Sheets that contain selenium compared by band gap, ionisation energy and electron affinity

The table below gives the band gap, ionisation energy and electron affinity of 10 sheets that contain selenium, calculated with PBEsol in GPAW 26.7.0.

| crystal | band gap (eV) | ionisation energy (eV) | electron affinity (eV) |
|---|---|---|---|
| VSe2 | 0.000 | 5.503 | 5.5 |
| Zr2Sn2SeS7 | 0.240 | 6.475 | 6.2 |
| Sb2AsPSe8 | 0.279 | 5.207 | 4.9 |
| SrSbSe2Cl | 0.290 | 5.394 | 5.1 |
| Zr2Hf2Se5S3 | 0.500 | 5.704 | 5.2 |
| As4Se5S | 0.672 | 5.273 | 4.6 |
| Sc2Se3 | 1.260 | 6.224 | 5.0 |
| Pb4SeS3 | 1.403 | 4.378 | 3.0 |
| AlGaIn2Se4 | 1.528 | 5.125 | 3.6 |
| Ga2InSe2S | 1.925 | 5.927 | 4.0 |

On the whole, electron affinity and ionisation energy move in the same direction here. Crystals with a larger electron affinity mostly show a higher ionisation energy. VSe2 and Sc2Se3 run against this: VSe2 has the larger electron affinity (5.5 eV against 5.0 eV), yet its ionisation energy is lower (5.503 eV against 6.224 eV).